## Crystals that contain carbon, band gaps

Calculated values of the band gaps follow for 11 crystals that contain carbon. The method is DD-r2SCANH, and the program is VASP. The crystal structures had been relaxed with HSE06 beforehand. The column of mean atomic mass is derived from the formula and is not a result of the calculations.

```
crystal,structure,mean atomic mass (u),band gap (eV)
SiC,P6_3mc,20.05,3.450
AgTeCN,R3m,65.37,3.587
Ag3Te2C3SN3,Cm,57.41,3.984
CuCSN,P6_3mc,30.41,4.111
Ag3TeC3S2N3,Cm,49.45,4.335
AgCSN,R3m,41.49,4.696
NaLiCO3,P6_3/mmc,14.99,7.649
Na3LiC2O6,P-6m2,16.33,7.843
NaLi3C2O6,P-3m1,13.65,7.852
Na2CO3,P6_3/mmc,17.66,8.034
Li2CO3,P6_3/mmc,12.31,8.403
```

- In most cases, a crystal whose band gap is larger has a lower mean atomic mass.
- Ag3TeC3S2N3 and SiC run against this tendency. Ag3TeC3S2N3 has the larger band gap, 4.335 eV against 3.450 eV, but its mean atomic mass, 49.45 u, is higher than the 20.05 u of SiC.
- Another counterexample: the band gap is larger for Na2CO3 (8.034 eV) than for NaLiCO3 (7.649 eV), whereas the mean atomic mass is higher for Na2CO3 (17.66 u) than for NaLiCO3 (14.99 u).
- Averaged over the 5 crystals that contain oxygen, the band gap is 7.956 eV. Averaged over the others, it is 4.027 eV.
- Highest value of band gap: Li2CO3, 8.403 eV. Lowest value: SiC, 3.450 eV.